## Crystals that contain antimony: Debye temperature and shear modulus

Calculations with PET-OMAD-S in UPET supply the Debye temperature and shear modulus of the 13 crystals that contain antimony shown below.

| crystal | structure | elastic Debye temperature (K) | shear modulus (GPa) |
|---|---|---|---|
| AlB4SbAs4 | Cm | 494 | 72.80 |
| CoSb3 | Im-3 | 321 | 59.12 |
| Al2GaSbAs2 | P3m1 | 307 | 32.71 |
| Li9Bi2Sb | Immm | 263 | 20.23 |
| Ca2CdSb | Amm2 | 236 | 21.71 |
| Al2In2Sb3As | Amm2 | 234 | 23.91 |
| GaIn3Sb2AsP | Pmm2 | 223 | 23.11 |
| ScSbS2 | C2/c | 221 | 14.57 |
| In3SbAsP | P3m1 | 221 | 22.59 |
| In3SbAs2 | I-4m2 | 210 | 21.81 |
| GaInSbP3 | P3m1 | 206 | 14.37 |
| Mg2Ag2BiSb | P-4m2 | 170 | 14.62 |
| NaCdSb | P4/nmm | 169 | 12.24 |

The highest shear modulus in the table belongs to AlB4SbAs4 (72.80 GPa). The lowest is that of NaCdSb (12.24 GPa). In general, a higher Debye temperature is accompanied by a higher shear modulus, though the relation is not strict. An exception is found in Li9Bi2Sb and GaIn3Sb2AsP. The Debye temperature of Li9Bi2Sb is higher (263 K against 223 K), but its shear modulus, at 20.23 GPa, is lower than that of GaIn3Sb2AsP, at 23.11 GPa. The mean shear modulus is 43.14 GPa for the 3 crystals that contain aluminium, as against 22.44 GPa for the rest of the table.